Calculated effective electron mass and band gap for crystals of two elements

Below are effective electron mass and band gap of 6 crystals of two elements. We calculated them with Quantum ESPRESSO 7.5 at the BLYP level. Before these calculations, all structures had been relaxed with PBEsol. The mean atomic mass follows directly from each formula.

| crystal | mean atomic mass (u) | electron mass (mₑ) | band gap (eV) |
|---|---|---|---|
| ZnS (P6_3mc) | 48.7 | 0.18 | 2.235 |
| SiO2 (P3_221) | 20.0 | 0.51 | 5.902 |
| CdS (P6_3mc) | 72.2 | 0.12 | 1.104 |
| MgS (P6_3mc) | 28.2 | 0.27 | 3.614 |
| GeO2 (P3_221) | 34.9 | 0.41 | 3.470 |
| BaTe (rock salt) | 132.5 | 0.37 | 1.635 |

The largest effective electron mass in the table belongs to SiO2, at 0.51 mₑ. The smallest belongs to CdS, at 0.12 mₑ. In this table, band gap and effective electron mass tend to rise together. ZnS and BaTe go against this tendency. ZnS has the larger band gap (2.235 eV against 1.635 eV), but its effective electron mass is smaller (0.18 mₑ against 0.37 mₑ).

Band gaps calculated with BLYP are usually smaller than measured ones.